Scope: 9 crystals of space group P3m1. Quantities: mean nearest-neighbour distance and formation energy. Method: PET-MAD-S 1.6, run in UPET. No calculation is needed for the mean atomic mass, which follows from the formula.

```
crystal        mean nearest-neighbour distance (Å)  formation energy (eV/atom)  mean atomic mass (u)
Y3ScAl4In4N12                                2.201                       -1.01                    44
Cd6TeSe2S3                                   2.596                       -0.74                    88
Ti3Al2WC2                                    2.281                       -0.67                    51
Al3In5N8                                     2.000                       -0.58                    48
Ga6PN5                                       1.975                       -0.51                    43
ZrTa2SiC4                                    2.008                       -0.19                    66
K2Sn2CS                                      2.668                        0.03                    60
CuAgAuSn                                     2.740                        0.19                   122
Si5Ge6C                                      2.292                        0.24                    49
```

The mean nearest-neighbour distance is largest for CuAgAuSn, at 2.740 Å, and smallest for Ga6PN5, at 1.975 Å. Crystals with a larger mean nearest-neighbour distance mostly have a higher mean atomic mass as well. One exception is Si5Ge6C against ZrTa2SiC4: Si5Ge6C has the larger mean nearest-neighbour distance (2.292 Å against 2.008 Å), yet its mean atomic mass is lower (49 u against 66 u).